### Electron affinity, minimum direct gap and ionisation energy for films that contain aluminium

Below are the electron affinity, minimum direct gap and ionisation energy of 9 films that contain aluminium. All values were calculated at the rev-vdW-DF2 level with CP2K. Structural relaxation was carried out separately, with PBE, prior to these calculations.

```
crystal            crystal structure    film  electron affinity (eV)  minimum direct gap (eV)  ionisation energy (eV)
Al2O3(100)                      C2/m  17.4 Å                    2.71                    4.504                    7.01
Al2InP3(100)                  Cmc2_1  12.0 Å                    4.02                    2.163                    5.82
Al2GaSbAs2(11-20)               P3m1   4.2 Å                    3.82                    1.751                    5.51
AlBPN(11-20)                    P3m1   7.9 Å                    3.73                    1.756                    5.48
AlInAsP(11-20)                  P3m1   6.2 Å                    4.64                    1.149                    5.45
AlIn2AsP2(010)                  Imm2  12.4 Å                    4.22                    1.124                    5.34
AlBN2(11-20)                     R3m   7.2 Å                    3.16                    1.907                    5.03
Al2In3Sb3As2(100)               Imm2   4.4 Å                    3.94                    0.984                    4.92
VAlC2(11-20)                    P3m1   6.8 Å                    4.20                    0.566                    4.55
```

The largest minimum direct gap in the table belongs to Al2O3(100) (4.504 eV), and the smallest to VAlC2(11-20) (0.566 eV). There is a general tendency for the minimum direct gap to be larger in crystals whose ionisation energy is higher, with some departures. One departure from the trend: Al2GaSbAs2(11-20) has a higher ionisation energy than AlBN2(11-20) (5.51 eV versus 5.03 eV), while its minimum direct gap is smaller (1.751 eV versus 1.907 eV).